Debye temperature, mean nearest-neighbour distance and elastic constant C44 for a set of crystals that contain zirconium

This table holds calculated values of the Debye temperature, mean nearest-neighbour distance and elastic constant C44 for 18 crystals that contain zirconium, obtained with SevenNet-0 in SevenNet.

| crystal | elastic Debye temperature (K) | mean nearest-neighbour distance (Å) | C44 (GPa) |
|---|---|---|---|
| Zr3Hf4Al (P-6m2) | 139.9 | 3.0992 | 15 |
| Zr6Ga2Pt (P-62m) | 124.8 | 2.8326 | 5 |
| ZrZn2 (cubic Laves) | 259.8 | 2.7723 | 27 |
| MgZrNi2Sb2 (R3m) | 269.1 | 2.6337 | 34 |
| ZrNb2Mn8Al (P3m1) | 275.8 | 2.5052 | 26 |
| ZrTaCl6 (Fm-3m) | 258.5 | 2.4541 | 10 |
| Zr4Hf2CN5 (P3m1) | 494.0 | 2.2884 | 123 |
| Ba2ZrSnO6 (P4/mmm) | 488.5 | 2.2716 | 81 |
| Zr2HfN3 (I4/mmm) | 477.7 | 2.2685 | 75 |
| ZrHf2N2 (R3m) | 303.7 | 2.2679 | 40 |
| ZrHfTaN3 (P3m1) | 382.3 | 2.2370 | 116 |
| Ba2ZrRuO6 (P4/mmm) | 458.1 | 2.2230 | 68 |
| Ba2ZrTiO6 (P4mm) | 498.2 | 2.2012 | 81 |
| CaZrO2F2 (R3m) | 506.4 | 2.1894 | 67 |
| ZrHfTi2N4 (P4mm) | 577.2 | 2.1122 | 91 |
| ZrNbCrN3 (I4mm) | 554.7 | 2.0954 | 53 |
| ZrZnO3 (R-3) | 333.1 | 2.0647 | 23 |
| ZrTiMn2O6 (R3) | 438.3 | 2.0318 | 42 |

The elastic constant C44 is highest for Zr4Hf2CN5, at 123 GPa, and lowest for Zr6Ga2Pt, at 5 GPa. The table shows a general tendency for the Debye temperature to increase along with the elastic constant C44, although not in every case. The tendency does not hold for ZrHfTaN3 and ZrNbCrN3. With 116 GPa against 53 GPa, ZrHfTaN3 has the higher elastic constant C44, yet its Debye temperature is lower: 382.3 K against 554.7 K. Splitting the table, we find a mean elastic constant C44 of 83 GPa for the 6 crystals that contain nitrogen and of 40 GPa for the rest.